### Films that contain magnesium compared by surface energy, electron affinity, ionisation energy and minimum direct gap

Below are 9 films that contain magnesium with their surface energy, electron affinity, ionisation energy and minimum direct gap, as calculated using GPAW 26.7.0 with LDA.

| crystal | crystal structure | film | surface energy (J/m²) | electron affinity (eV) | ionisation energy (eV) | minimum direct gap (eV) |
|---|---|---|---|---|---|---|
| Mg2ZnO3(10-10) | P-3m1 | 5.1 Å | 1.9 | 4.1 | 6.06 | 1.9 |
| MgGeO3(11-20) | R-3 | 7.4 Å | 1.8 | 4.6 | 7.34 | 2.7 |
| MgZn3O4(11-20) | P3m1 | 8.0 Å | 1.3 | 4.4 | 6.08 | 1.7 |
| MgZn2CdO4(11-20) | P3m1 | 6.5 Å | 1.1 | 4.7 | 6.18 | 1.5 |
| Mg4CdO5(010) | Immm | 6.5 Å | 1.0 | 3.0 | 5.28 | 2.3 |
| MgZn2S3(010) | Cm | 5.7 Å | 0.7 | 3.5 | 5.96 | 2.5 |
| Mg2SeS(11-20) | R3m | 14.2 Å | 0.6 | 3.6 | 6.39 | 2.8 |
| MgS(10-10) | wurtzite | 3.5 Å | 0.5 | 3.1 | 6.60 | 3.6 |
| MgCdS2(11-20) | P3m1 | 4.0 Å | 0.5 | 3.8 | 6.61 | 2.8 |

The 4 crystals that contain sulfur have a mean surface energy of 0.6 J/m². The others average 1.4 J/m². By and large, minimum direct gap decreases as surface energy increases across these crystals. Against the tendency, Mg2ZnO3(10-10) shows a higher surface energy than MgZn2CdO4(11-20) (1.9 J/m² vs. 1.1 J/m²), while its minimum direct gap is larger (1.9 eV vs. 1.5 eV).